For 17 crystals that contain oxygen I give here the transverse speed of sound and Young's modulus. The values come from my own calculations with r2SCAN, run in the unnamed plane-wave code. Mean atomic masses are taken from the formula of each crystal. They are not calculated results.

```
crystal	structure	mean atomic mass (u)	transverse speed of sound (km/s)	Young's modulus (GPa)
CdO	wurtzite	64	1.53	44
ZnCd5O6	P31m	60	1.72	54
In2Ag2S3O	Pm	70	2.01	60
ZnCdO2	Cm	52	2.06	75
Zn2CdO3	Cmc2_1	49	2.26	88
CdBiO3	R3	74	2.13	104
ZnO	wurtzite	41	2.71	115
LaWO4	Cmmm	64	2.64	141
GdSiO	R-3m	67	3.28	167
Y2CuO4	I4/mmm	44	3.39	178
CeO2	fluorite	57	3.32	206
LuWO4	Cmmm	70	3.00	222
ScWO4	Cmmm	49	3.66	246
BaSnO3	cubic perovskite	61	3.79	253
Ba2TiSnO6	Fm-3m	54	4.03	267
BaGeO3	cubic perovskite	52	4.15	297
KTaO3	cubic perovskite	54	4.39	334
```

- The transverse speed of sound ranges from 1.53 km/s for CdO to 4.39 km/s for KTaO3.
- A higher transverse speed of sound mostly goes with a higher Young's modulus in this table.
- Compare Y2CuO4 and LuWO4. Although the transverse speed of sound of Y2CuO4 (3.39 km/s) is higher than that of LuWO4 (3.00 km/s), the Young's modulus of Y2CuO4 (178 GPa) is lower than that of LuWO4 (222 GPa).
- Among the crystals that contain cadmium, 5 in all, the transverse speed of sound averages 1.94 km/s. The remaining crystals average 3.36 km/s.